The table lists density of states near the Fermi level and mean nearest-neighbour distance for 13 films with (110) faces. All values were calculated with PBEsol in VASP.

```
crystal	crystal structure	film	DOS within 0.2 eV of the Fermi level (states/eV per atom)	mean nearest-neighbour distance (Å)
CuPt2W(110)	P4/mmm	5.9 Å	0.6	2.652
MgAgSb(110)	half-Heusler	6.9 Å	0.2	2.739
Fe2Ni(110)	Cmme	5.8 Å	1.1	2.351
MgNi(110)	CsCl type	6.4 Å	0.5	2.542
NiRuSi2(110)	–	8 Å, Ru at the surface	0.6	2.411
Pd(110)	fcc	11.0 Å	2.2	2.679
CoNiSi2(110)	P4/mmm	5.9 Å	0.5	2.343
CoSi2(110)	–	9 Å, Si at the surface	0.5	2.287
MgGaNi2(110)	Heusler	6.2 Å	0.6	2.456
Al2SbAs(110)	–	8 Å, As at the surface	0.3	2.607
FeCoNiPt(110)	Pmm2	8.4 Å	1.0	2.472
TiAlNi2(110)	–	8 Å, Ti at the surface	0.6	2.456
TiAlNiRu(110)	P4mm	4.3 Å	0.7	2.441
```

The density of states near the Fermi level is highest for Pd(110) (2.2 states/eV per atom) and lowest for MgAgSb(110) (0.2 states/eV per atom). No clear link between density of states near the Fermi level and mean nearest-neighbour distance appears in these data.